We calculated the density of states near the Fermi level and work function for 12 films with (0001) faces with r2SCAN in GPAW 26.7.0, and the results are listed below. Before these calculations, the crystal structures had been relaxed with a different method, PBE.

```
crystal      crystal structure                   film  DOS within 0.2 eV of the Fermi level (states/eV per atom)  work function (eV)
Zr(0001)                P6/mmm                 14.7 Å                                                       0.95                3.33
LaY2(0001)                   –  9 Å, Y at the surface                                                       2.44                3.34
Tl(0001)                   hcp                 11.1 Å                                                       0.43                3.48
Al3In(0001)           P6_3/mmc                 12.8 Å                                                       0.41                4.04
NbGe2(0001)             P6_222                  6.8 Å                                                       0.95                4.31
TaSi2(0001)             P6_422                  4.4 Å                                                       0.54                4.34
NbSi2(0001)             P6_222                  4.4 Å                                                       0.55                4.35
Ag(0001)                   hcp                 19.1 Å                                                       0.28                4.35
Cu(0001)                   hcp                  8.4 Å                                                       0.35                4.80
Ru(0001)                   hcp                 10.7 Å                                                       1.15                4.94
Re(0001)              P6_3/mmc                  6.7 Å                                                       0.97                5.12
Au(0001)                   hcp                 21.9 Å                                                       0.29                5.18
```

The highest density of states near the Fermi level belongs to LaY2(0001) (2.44 states/eV per atom), and the lowest to Ag(0001) (0.28 states/eV per atom). If you compare the density of states near the Fermi level with the work function, no clear pattern shows up in this table.